For 11 films that contain aluminium, the table lists mean nearest-neighbour distance, density of states near the Fermi level, surface energy and band gap as calculated at the PBE level in VASP.

| crystal | crystal structure | film | mean nearest-neighbour distance (Å) | DOS within 0.2 eV of the Fermi level (states/eV per atom) | surface energy (J/m²) | band gap (eV) |
|---|---|---|---|---|---|---|
| TaAl2Ni(100) | I-4m2 | 5.7 Å | 2.613 | 0.7 | 1.945 | 0.0 |
| TaAlSiC(11-20) | R3m | 9.2 Å | 2.172 | 0.3 | 1.847 | 0.0 |
| AlNiCu(100) | Imm2 | 5.5 Å | 2.441 | 0.6 | 1.795 | 0.0 |
| ZnAl3FeNi3(110) | P4mm | 10.3 Å | 2.463 | 0.7 | 1.681 | 0.0 |
| AlCu(100) | C2/m | 15.9 Å | 2.470 | 0.3 | 1.479 | 0.0 |
| Al3NiCu(11-20) | P3m1 | 8.2 Å | 2.425 | 0.3 | 1.345 | 0.0 |
| TiAl4(001) | Immm | 14.0 Å | 2.788 | 0.8 | 1.302 | 0.0 |
| Al2NiAg(010) | C2/m | 8.5 Å | 2.538 | 0.5 | 1.252 | 0.0 |
| MgAl(10-10) | R-3m | 8.8 Å | 2.873 | 0.4 | 0.730 | 0.0 |
| Al3Ni(111) | Cu3Au type | 6.7 Å | 2.637 | 0.5 | 0.696 | 0.0 |
| Al3In(0001) | P6_3/mmc | 12.8 Å | 2.870 | 0.5 | 0.495 | 0.0 |

Of all entries, TaAl2Ni(100) shows the highest surface energy (1.945 J/m²) and Al3In(0001) the lowest (0.495 J/m²). I see a general tendency for the mean nearest-neighbour distance to decrease as the surface energy increases. The tendency does not hold for TaAl2Ni(100) and Al3NiCu(11-20). Although TaAl2Ni(100) has the higher surface energy, 1.945 J/m² compared with 1.345 J/m², its mean nearest-neighbour distance of 2.613 Å is larger than the 2.425 Å of Al3NiCu(11-20).